# Calculated values: density and mean nearest-neighbour distance of crystals that contain oxygen

This table gives calculated density and mean nearest-neighbour distance for 16 crystals that contain oxygen. The calculations used AM05+U and were run in VASP 6.6.1. As a quantity determined by the formula, the mean atomic mass is not among the calculated results.

| crystal | mean atomic mass (u) | density (g/cm³) | mean nearest-neighbour distance (Å) |
|---|---|---|---|
| YCuSO (Pmm2) | 50.13 | 5.0 | 2.170 |
| BaSrTiSnO6 (F-43m) | 48.75 | 6.2 | 2.159 |
| Sr2TiSnO6 (P4/mmm) | 43.78 | 5.7 | 2.140 |
| Sr2ZrTiO6 (Amm2) | 41.03 | 5.1 | 2.123 |
| Ca2ZrTiO6 (P4/mmm) | 31.52 | 4.1 | 2.120 |
| Ca2TiSnO6 (P4/mmm) | 34.27 | 4.6 | 2.112 |
| SrCaTi2O6 (Fm-3m) | 31.94 | 4.5 | 2.110 |
| GaCdCuO3 (P3m1) | 48.95 | 7.4 | 2.091 |
| ZrTiPb2O6 (Pmm2) | 64.95 | 7.9 | 2.056 |
| Ti4Pb2ClO9F (Cm) | 47.31 | 5.7 | 2.027 |
| NaCoO2 (R-3m) | 28.48 | 5.1 | 2.023 |
| ZnSnO3 (Amm2) | 46.42 | 4.7 | 1.964 |
| GeO2 (P4_2/mnm) | 34.88 | 6.0 | 1.898 |
| GeO2 (P3_121) | 34.88 | 4.1 | 1.776 |
| ZnSiO3 (Amm2) | 28.29 | 3.7 | 1.698 |
| SiO2 (P3_121) | 20.03 | 2.5 | 1.619 |

There is a general tendency for the mean atomic mass to be higher when the density is higher. Compared with YCuSO, GeO2 (P4_2/mnm) has a higher density (6.0 g/cm³ versus 5.0 g/cm³) but a lower mean atomic mass (34.88 u versus 50.13 u), contrary to the general pattern. The lower density of YCuSO compared with GeO2 (P4_2/mnm) comes entirely from volume. Each atom of YCuSO occupies 16.722 Å³, against 9.619 Å³ in GeO2 (P4_2/mnm), which more than offsets the heavier atoms of YCuSO. NaCoO2 likewise departs from the trend. Its density (5.1 g/cm³) is higher than that of GeO2 (P3_121) (4.1 g/cm³), while its mean atomic mass, at 28.48 u, is lower than the 34.88 u of GeO2 (P3_121). Because density is mean atomic mass divided by volume per atom, heavier atoms can be outweighed by a larger volume. This is the case for GeO2 (P3_121), whose atoms take up 14.223 Å³ each against 9.272 Å³ in NaCoO2, making it the less dense crystal. Of the crystals listed, ZrTiPb2O6 has the highest density, at 7.9 g/cm³, and SiO2 has the lowest, at 2.5 g/cm³.